The densities shown here for 12 crystals that contain niobium are calculated values. VASP 6.6.1 was used, with rev-vdW-DF2 as the method. The mean atomic mass is not a calculated result but follows from the formula.

| crystal | mean atomic mass (u) | density (g/cm³) |
|---|---|---|
| NbW3Te8 (Pmm2) | 139 | 8.974 |
| HfNbTe3S (P3m1) | 114 | 7.230 |
| NbPt3Se7S (P3m1) | 105 | 8.276 |
| TaNbWMoSe8 (Pmm2) | 99 | 7.707 |
| NbTeS (P2/m) | 84 | 6.149 |
| NbW3S8 (P-6m2) | 75 | 6.834 |
| TaNbS4 (Pc) | 67 | 5.782 |
| NbWO4 (I-4m2) | 57 | 8.346 |
| NbMo3S8 (P-6m2) | 53 | 4.858 |
| NbS2 (R3m) | 52 | 4.533 |
| NbS2 (Pa-3) | 52 | 4.668 |
| TiNbN2 (P4/mmm) | 42 | 6.821 |

A tendency can be seen for the mean atomic mass to be higher in crystals whose density is higher. NbWO4 and HfNbTe3S go against this. Although the density of NbWO4 (8.346 g/cm³) is higher than that of HfNbTe3S (7.230 g/cm³), a lower mean atomic mass is obtained for NbWO4: 57 u against 114 u. Although the atoms of HfNbTe3S are heavier on average, HfNbTe3S has the lower density. The explanation lies in the volume per atom, which is 26.27 Å³ for HfNbTe3S and 11.30 Å³ for NbWO4. Density being mass per volume, the extra room more than makes up for the higher mass. Another exception is given by TiNbN2 and NbMo3S8. The higher density is found for TiNbN2 (6.821 g/cm³ against 4.858 g/cm³), but its mean atomic mass of 42 u is lower than the 53 u of NbMo3S8. NbMo3S8 is less dense than TiNbN2 even though its atoms are heavier. This is because they take up more room, with a volume per atom of 18.15 Å³ against 10.27 Å³. Since density is the mean atomic mass divided by the volume per atom, the larger volume outweighs the heavier atoms. A mean density of 7.965 g/cm³ is found for the 4 crystals that contain tungsten, compared with 6.040 g/cm³ for the rest. NbPt3Se7S and NbWO4 have nearly the same density (8.276 g/cm³ and 8.346 g/cm³) but clearly different mean atomic mass values (105 u and 57 u).